Films that contain oxygen and their ionisation energy and minimum direct gap

We have now calculated the ionisation energy and minimum direct gap for 7 films that contain oxygen, using r2SCAN+rVV10 in VASP 6.6.1, and the results are collected in the table. Before these calculations, we relaxed all structures with LDA.

```
crystal         crystal structure                   film  ionisation energy (eV)  minimum direct gap (eV)
LiNb2HO6(0001)                  –  9 Å, H at the surface                     8.2                      4.0
SiO2(001)                P4_12_12                  8.5 Å                     8.2                      4.4
TiO2(110)                I4_1/amd                  6.6 Å                     6.8                      2.6
KNO3(010)                    Pnma                 10.6 Å                     6.5                      2.9
Ta2O5(010)                   Cmmm                 12.9 Å                     5.8                      2.4
MgO(110)              zinc blende                  6.4 Å                     5.8                      3.7
RbLiO(11-20)             P6_3/mmc                  6.8 Å                     2.0                      1.4
```

At the top end of the minimum direct gap column is SiO2(001) (4.4 eV), and at the bottom end is RbLiO(11-20) (1.4 eV). Where the minimum direct gap is larger, the ionisation energy is usually higher too. The trend does not hold for MgO(110) compared with TiO2(110). With 3.7 eV against 2.6 eV, MgO(110) has the larger minimum direct gap, but its ionisation energy of 5.8 eV is lower than that of TiO2(110), which is 6.8 eV.